## Table of heat capacity at 300 K and mean nearest-neighbour distance, crystals that contain tantalum

The table below lists the heat capacity at 300 K and mean nearest-neighbour distance of 18 crystals that contain tantalum, calculated with PET-OMAD-S in UPET.

```
crystal    structure  isobaric heat capacity at 300 K (J/(K·mol of atoms))  mean nearest-neighbour distance (Å)
TaNbMo2         Cmmm                                                 23.75                                2.748
TaAs2         I4/mmm                                                 24.49                                2.736
TaW3            Cmmm                                                 24.04                                2.730
TiTaRuW        F-43m                                                 23.61                                2.709
TaMo2           Fmmm                                                 23.65                                2.706
Ta3Sb          Pm-3n                                                 24.32                                2.697
TaAs          I4_1md                                                 23.43                                2.596
YTaSe4          P2/c                                                 24.11                                2.558
Zr3TaC4        Pm-3m                                                 18.86                                2.300
Hf3TaC4        Pm-3m                                                 19.00                                2.280
Zr2TaC2N       P-3m1                                                 18.88                                2.264
ZrTa3C4        Pm-3m                                                 18.58                                2.243
TiTa3C4        Pm-3m                                                 18.25                                2.203
Ta2C       CdI2 type                                                 19.87                                2.179
Ti3TaC4        Pm-3m                                                 17.73                                2.166
Ta2PbO6        P-31m                                                 19.65                                2.051
YScTa2O8          P2                                                 19.09                                1.963
Li2TaNbO6         R3                                                 19.37                                1.946
```

In most cases, a crystal with a larger mean nearest-neighbour distance also has a higher heat capacity at 300 K. The tendency does not hold for Zr3TaC4 and Ta2C. Although the mean nearest-neighbour distance of Zr3TaC4 is larger (2.300 Å, compared with 2.179 Å), its heat capacity at 300 K of 18.86 J/(K·mol of atoms) is lower than the 19.87 J/(K·mol of atoms) of Ta2C.